Here we summarize SevenNet-0 calculations in SevenNet 0.13.0 of the formation energy, volume per atom and density for 13 crystals that contain hafnium. Unlike the other columns, the mean atomic mass is taken from the formula rather than calculated.

| crystal | structure | formation energy (eV/atom) | volume per atom (Å³) | density (g/cm³) | mean atomic mass (u) |
|---|---|---|---|---|---|
| ZrHfSi2O8 | P2 | -2.905 | 11.536 | 5.44 | 38 |
| ZrHfO4 | P4/mmm | -3.409 | 11.129 | 8.30 | 56 |
| Hf3TiO8 | I-42m | -3.427 | 11.029 | 8.92 | 59 |
| HfSnO4 | I4_1md | -2.606 | 12.703 | 7.87 | 60 |
| Hf2TiNb2N5 | Immm | -1.477 | 11.082 | 9.90 | 66 |
| HfCo2Si2 | I4/mmm | -0.797 | 13.384 | 8.75 | 71 |
| ZrHf3S8 | P-42m | -1.391 | 20.490 | 5.96 | 74 |
| Hf4CN3 | Cmmm | -1.637 | 11.884 | 13.41 | 96 |
| HfTa2C3 | P-3m1 | -0.791 | 11.643 | 13.70 | 96 |
| HfTaCN | R3m | -1.163 | 11.558 | 13.84 | 96 |
| Hf2NO | R-3m | -2.028 | 11.526 | 13.94 | 97 |
| HfTiPb2Se6 | Pmm2 | -0.829 | 29.634 | 6.25 | 111 |
| HfPtBi | I4mm | -0.552 | 23.101 | 13.96 | 194 |

Of all the crystals listed, HfPtBi has the highest formation energy (-0.552 eV/atom) and Hf3TiO8 the lowest (-3.427 eV/atom). There is a tendency for the formation energy and the mean atomic mass to rise together, so a higher formation energy usually comes with a higher mean atomic mass. The trend does not hold for HfCo2Si2 and Hf2NO. With -0.797 eV/atom against -2.028 eV/atom, HfCo2Si2 has the higher formation energy, and still its mean atomic mass, at 71 u, is lower than that of Hf2NO, at 97 u.